This table covers 10 point defects in crystals that contain indium. Listed are maximum shift of a host atom, defect formation energy and outward shift of the neighbours, calculated at the PBEsol level with VASP.

<table>
<tr><th>crystal</th><th>crystal structure</th><th>defect</th><th>max. shift of a host atom (Å)</th><th>defect formation energy (eV)</th><th>mean outward shift of neighbours (Å)</th></tr>
<tr><td>Al2GaIn2As5</td><td>R3m</td><td>Ga-on-In antisite (site 2 of 2), cell of 30 atoms</td><td>0.2</td><td>−0.341</td><td>−0.14</td></tr>
<tr><td>NbIn3N4</td><td>Pm-3m</td><td>Nb-on-In antisite, cell of 32 atoms</td><td>0.3</td><td>−3.364</td><td>−0.08</td></tr>
<tr><td>In3SbAs2</td><td>Cm</td><td>In vacancy (site 5 of 6), cell of 23 atoms</td><td>0.3</td><td>3.070</td><td>−0.24</td></tr>
<tr><td>Ga2InSb3</td><td>I-4m2</td><td>Sb vacancy (next to 4 Ga), cell of 29 atoms</td><td>0.6</td><td>2.989</td><td>−0.54</td></tr>
<tr><td>AlGaIn2O6</td><td>Cm</td><td>Al-on-In antisite (7-fold site), cell of 30 atoms</td><td>0.3</td><td>−3.268</td><td>−0.11</td></tr>
<tr><td>GaIn3SbP3</td><td>Pm</td><td>P vacancy (next to 4 In), cell of 31 atoms</td><td>0.9</td><td>1.390</td><td>−0.15</td></tr>
<tr><td>InCo3SnS2</td><td>R-3m</td><td>S-on-Sn antisite, cell of 28 atoms</td><td>0.2</td><td>1.472</td><td>−0.05</td></tr>
<tr><td>InTlS2</td><td>R-3m</td><td>Tl vacancy, cell of 27 atoms</td><td>0.1</td><td>0.983</td><td>0.01</td></tr>
<tr><td>AlIn2N3</td><td>P3m1</td><td>In vacancy (site 1 of 2), cell of 23 atoms</td><td>0.2</td><td>6.533</td><td>0.14</td></tr>
<tr><td>Y3Sc2InN6</td><td>P2/m</td><td>Y vacancy (site 1 of 2), cell of 23 atoms</td><td>0.1</td><td>9.201</td><td>0.11</td></tr>
</table>

In this table, maximum shift of a host atom and defect formation energy show no clear relation. Defect formation energy is highest for the Y vacancy in Y3Sc2InN6 (9.201 eV) and lowest for the Nb-on-In antisite in NbIn3N4 (−3.364 eV).

The defects carry no charge. Atoms removed or added are exchanged with the pure elements.